Computed minimum direct gap, lattice parameter a and density of selected crystals of space group P2/m

For 11 crystals of space group P2/m, the minimum direct gap, lattice parameter a and density were calculated with HSE06 using VASP. The results are given in the table.

| crystal | minimum direct gap (eV) | a (Å) | density (g/cm³) |
|---|---|---|---|
| Sc2GaInN4 | 3.07 | 5.40 | 6.13 |
| HfCd4SiO8 | 2.81 | 5.51 | 7.74 |
| Sc2AlInN4 | 2.71 | 5.37 | 5.47 |
| ScInAg2S4 | 2.56 | 6.69 | 4.40 |
| Cd4SiGeO8 | 2.43 | 5.47 | 7.18 |
| Cd4SiSnO8 | 2.32 | 5.53 | 7.24 |
| ScAg2BiS4 | 2.22 | 6.81 | 5.90 |
| YSc2InN4 | 1.86 | 5.65 | 5.84 |
| ScAg2SbS4 | 1.63 | 6.73 | 5.19 |
| ScAg2AsS4 | 1.48 | 6.51 | 5.01 |
| Pb3TeSe2 | 0.62 | 7.70 | 8.07 |

No clear relation between the density and the minimum direct gap is apparent in this table. With 8.07 g/cm³, the density of Pb3TeSe2 is the highest in the set. With 4.40 g/cm³, that of ScInAg2S4 is the lowest.